The table below lists the defect formation energy and maximum shift of a host atom of 10 point defects in crystals that contain antimony, calculated at the SevenNet-0 level with SevenNet.

| crystal | crystal structure | defect | defect formation energy (eV) | max. shift of a host atom (Å) |
|---|---|---|---|---|
| In4SbP3 | P-43m | P-on-Sb antisite, cell of 32 atoms | -0.439 | 0.200 |
| AlGaInSb3 | Cm | Ga-on-In antisite (site 2 of 2), cell of 24 atoms | -0.076 | 0.137 |
| Ag12Sn3Sb | Pmm2 | Ag vacancy (site 5 of 8), cell of 31 atoms | 0.086 | 0.137 |
| In3SbAsP | Pm | P-on-As antisite (site 2 of 2), cell of 24 atoms | 0.134 | 0.072 |
| HfTiCuSb3 | Pmm2 | Cu interstitial, cell of 25 atoms | 0.447 | 0.258 |
| Ti4InSbC2 | P-6m2 | Ti-on-Sb antisite, cell of 32 atoms | 0.456 | 0.013 |
| BiSbTe2S | – | Sb-on-Te antisite (next to 2 Bi and 1 Sb), sheet, cell of 20 atoms | 0.829 | 0.283 |
| MnPtSb | half-Heusler | Pt vacancy, cell of 23 atoms | 1.545 | 0.213 |
| AlGa2SbAs2 | Cm | Ga vacancy (site 2 of 4), cell of 23 atoms | 1.566 | 0.363 |
| PtSb2 | Pa-3 | Pt-on-Sb antisite, cell of 24 atoms | 2.553 | 0.438 |

There is a general tendency for the defect formation energy to be higher where the maximum shift of a host atom is larger. This does not hold for every pair. The P-on-Sb antisite in In4SbP3 has the larger maximum shift of a host atom (0.200 Å against 0.013 Å for the Ti-on-Sb antisite in Ti4InSbC2), yet its defect formation energy is lower: -0.439 eV against 0.456 eV. For defect formation energy, the extremes are the Pt-on-Sb antisite in PtSb2 at 2.553 eV and the P-on-Sb antisite in In4SbP3 at -0.439 eV, the former being the highest and the latter the lowest in the table. The 4 crystals that contain indium have a mean defect formation energy of 0.019 eV, against 1.171 eV for the remainder.

The defects carry no charge, and the energies quoted assume atoms are exchanged with the pure elements.